### Calculated minimum direct gap, electron affinity and ionisation energy of films that contain magnesium

For 8 films that contain magnesium, the minimum direct gap, electron affinity and ionisation energy below were calculated with LDA using VASP. The crystal structures were relaxed beforehand with HSE06.

\begin{tabular}{lrrrrr}
\hline
crystal & crystal structure & film & minimum direct gap (eV) & electron affinity (eV) & ionisation energy (eV) \\
\hline
Mg2CdSeS2(010) & Cmc2\_1 & 7.1 Å & 2.376 & 4.035 & 6.41 \\
Sr2MgSb2(110) & Cmc2\_1 & 9.2 Å & 0.735 & 2.613 & 3.35 \\
Mg2ZnSe2S(100) & Cmc2\_1 & 18.5 Å & 2.343 & 3.833 & 6.18 \\
SrMg2As2(10-11) & P-3m1 & 16.9 Å & 1.350 & 2.718 & 4.03 \\
Mg2AlAgS4(100) & I-42m & 14.2 Å & 1.484 & 5.073 & 6.42 \\
MgZnSe2(110) & I-42d & 8.2 Å & 2.192 & 3.998 & 6.19 \\
Mg3BN3(110) & P4/mmm & 10.9 Å & 0.823 & 3.536 & 4.02 \\
MgF2(101) & rutile & 12.8 Å & 5.949 & 2.724 & 8.67 \\
\hline
\end{tabular}

- The minimum direct gap is largest for MgF2(101) and smallest for Sr2MgSb2(110), at 5.949 eV and 0.735 eV.
- A higher ionisation energy tends to go with a larger minimum direct gap.
- Against this, Mg2AlAgS4(100) has a higher ionisation energy than Mg2ZnSe2S(100) (6.42 eV against 6.18 eV) but a smaller minimum direct gap (1.484 eV against 2.343 eV).